We calculated the outward shift of the neighbours and defect formation energy of 16 sodium vacancies with PBE, using VASP 6.6.1, and collected the results in the table.

| crystal | crystal structure | defect | mean outward shift of neighbours (Å) | defect formation energy (eV) |
|---|---|---|---|---|
| NaCd3 | Fm-3m | Na vacancy, cell of 31 atoms | -0.3 | 0.04 |
| NaLiAg6 | C2/m | Na vacancy, cell of 31 atoms | -0.1 | 0.82 |
| Na2Re2AsP | P4mm | Na vacancy (next to 1 As, 4 Na, 4 P and 4 Re), +3% biaxial strain in the (001) plane, cell of 23 atoms | 0.0 | 0.94 |
| NaAg2 | cubic Laves | Na vacancy, cell of 23 atoms | 0.0 | 0.79 |
| Na2MnZnSb2 | P-4m2 | Na vacancy, cell of 23 atoms | 0.0 | 1.34 |
| Na3ICl2 | P-3m1 | Na vacancy (next to 3 Cl and 3 I), cell of 23 atoms | 0.1 | 3.19 |
| NaCrN2 | I-42d | Na vacancy, cell of 31 atoms | 0.1 | 1.39 |
| Na5ReO6 | C2/m | Na vacancy (site 1 of 3), cell of 35 atoms | 0.1 | 3.83 |
| NaSbO3 | Fd-3m | Na vacancy, cell of 39 atoms | 0.1 | 3.98 |
| NaInO2 | R-3m | Na vacancy, +2.4% biaxial strain in the (0001) plane, cell of 27 atoms | 0.1 | 3.95 |
| Na2PtO2 | Immm | Na vacancy, −1.2% biaxial strain in the (001) plane, cell of 34 atoms | 0.1 | 1.69 |
| NaO | P-62m | Na vacancy (site 1 of 2), cell of 35 atoms | 0.1 | 2.30 |
| Na2LiF3 | P-3m1 | Na vacancy, cell of 23 atoms | 0.1 | 5.84 |
| Na2MgSiO4 | Pc | Na vacancy (site 2 of 2), cell of 31 atoms | 0.1 | 4.15 |
| KNaCl2 | P4/mmm | Na vacancy, cell of 31 atoms | 0.3 | 4.45 |
| Na3ZrF8 | Cmcm | Na vacancy (site 2 of 2), cell of 23 atoms | 0.5 | 5.72 |

Crystals with a larger outward shift of the neighbours mostly have a higher defect formation energy as well. The Na vacancy in Na2LiF3 and the Na vacancy in KNaCl2 break the rule: the Na vacancy in KNaCl2 has a larger outward shift of the neighbours (0.3 Å against 0.1 Å) and still a lower defect formation energy (4.45 eV against 5.84 eV). Start with the extremes: the defect formation energy is highest for the Na vacancy in Na2LiF3, at 5.84 eV, and lowest for the Na vacancy in NaCd3, at 0.04 eV.